### Formation energy and mean nearest-neighbour distance of crystals that contain vanadium

Each row is one of 12 crystals that contain vanadium, with its calculated formation energy and mean nearest-neighbour distance. The method was PBE, and the program was VASP 6.6.1.

```
crystal            formation energy (eV/atom)  mean nearest-neighbour distance (Å)
VPt3 (Cu3Au type)                      −0.446                                2.770
Nb4VSi (P4/mcc)                        −0.135                                2.643
TiVMoSi6 (P2)                          −0.506                                2.515
VCu3S4 (P-43m)                         −0.615                                2.252
RbVCuN2 (P-4m2)                        −0.235                                2.190
Nb5VN6 (P-6m2)                         −1.116                                2.183
Ti3Nb2VN6 (Amm2)                       −1.362                                2.128
Ta3V3N4 (P4mm)                         −0.921                                2.102
V2WC3 (I4/mmm)                         −0.283                                2.056
TiV2WO8 (C2/m)                         −2.430                                1.957
VTlO3 (R3m)                            −1.776                                1.917
VO2 (Pnma)                             −2.400                                1.799
```

Sort the rows by mean nearest-neighbour distance, and the formation energy mostly rises along with it. VCu3S4 breaks the tendency. With 2.252 Å, its mean nearest-neighbour distance is larger than the 2.056 Å of V2WC3. Its formation energy of −0.615 eV/atom is lower than the −0.283 eV/atom of V2WC3. VPt3 and RbVCuN2 are another exception. VPt3 has the larger mean nearest-neighbour distance, 2.770 Å against 2.190 Å. Yet its formation energy is lower, −0.446 eV/atom against −0.235 eV/atom. Of the crystals, 3 contain oxygen. Their mean formation energy is −2.202 eV/atom, against −0.624 eV/atom for the others.